## Calculated mean nearest-neighbour distance and band gap for a set of crystals that contain magnesium

For 11 crystals that contain magnesium, mean nearest-neighbour distance and band gap were calculated with PBEsol in VASP and are tabulated below.

```
crystal             mean nearest-neighbour distance (Å)  band gap (eV)
Ba3MgO4 (Pm-3m)                                  2.6550           0.51
La2MgSiO6 (P4/mmm)                               1.9801           3.11
Mg5HgO6 (Cmmm)                                   2.1101           0.00
MgTiO3 (R3c)                                     1.8904           3.42
Li6MgZn (P4/mmm)                                 2.8070           0.00
MgIn2Si2 (P4mm)                                  2.6981           0.00
MgHg3 (Cu3Au type)                               3.1249           0.00
MgHg2O3 (P-3m1)                                  2.2807           0.00
MgCd2O3 (P-3m1)                                  2.2457           0.60
Mg6SbAsP2 (C2/m)                                 2.6100           0.00
Li2MgZnH6 (Fm-3m)                                1.9390           0.52
```

Among these crystals, MgHg3 shows the largest mean nearest-neighbour distance and MgTiO3 the smallest, with 3.1249 Å and 1.8904 Å. A larger mean nearest-neighbour distance tends to go with a smaller band gap. Ba3MgO4 and Mg5HgO6 run against this trend. The mean nearest-neighbour distance of Ba3MgO4 is larger (2.6550 Å against 2.1101 Å), but its band gap is larger (0.51 eV against 0.00 eV).